Crystals that contain oxygen: band gaps

The band gaps of 11 crystals that contain oxygen were computed at the G0W0@PBEsol level with VASP. The table below collects the results. Structural relaxation had been done earlier with HSE06, and those structures were used as input. The column for mean atomic mass was derived from the chemical formula, not calculated.

```
crystal             mean atomic mass (u)  band gap (eV)
In2CdSiO6 (R-3)                       47           2.57
Nb2MoO8 (Cmm2)                        37           2.73
Ba2NbGaO6 (P4/mmm)                    53           2.32
Y2CdSiO6 (R-3)                        41           5.14
Ba2ZrTiO6 (P4mm)                      51           4.16
PbTiO3 (P4mm)                         61           3.93
Ca2TiPtO6 (I4/m)                      42           2.54
La2CdSiO6 (R-3)                       51           5.60
SrCaTiPtO6 (I-4)                      47           2.53
NbGaO4 (P2/c)                         38           4.77
Ba2HfTiO6 (P4mm)                      60           4.32
```

Of all entries, the band gap of La2CdSiO6 was largest (5.60 eV), and that of Ba2NbGaO6 was smallest (2.32 eV). In these results, mean atomic mass and band gap did not appear to be related in any clear way.